# Density, formation energy and elastic constant C12 of crystals of space group I-4 from calculation

For 9 crystals of space group I-4 I calculated the density, formation energy and elastic constant C12 with MACE-MPA-0, running the calculations in MACE. The results are in the table that follows.

```
crystal	density (g/cm³)	formation energy (eV/atom)	C12 (GPa)
YTaSi2O8	6.11	-3.050	170
AgSiBO4	4.30	-2.178	63
ScTaSi2O8	5.83	-3.033	171
Sc2CuAgS4	3.52	-1.119	53
YHf2TaO8	8.80	-3.509	106
LaScTaNbO8	6.26	-3.229	136
MgZnCd2Se4	4.73	-0.807	38
LaTaSi2O8	6.37	-2.998	195
HfZnCu2Se4	6.02	-0.611	49
```

The highest elastic constant C12 in the table belongs to LaTaSi2O8, at 195 GPa, and the lowest to MgZnCd2Se4, at 38 GPa. Crystals with a higher formation energy mostly have a lower elastic constant C12. Compare LaTaSi2O8 with YHf2TaO8. Although LaTaSi2O8 has the higher formation energy, -2.998 eV/atom against -3.509 eV/atom, its elastic constant C12 of 195 GPa is higher than that of YHf2TaO8, 106 GPa. The mean elastic constant C12 is 156 GPa for the 5 crystals that contain tantalum and 51 GPa for all other crystals here.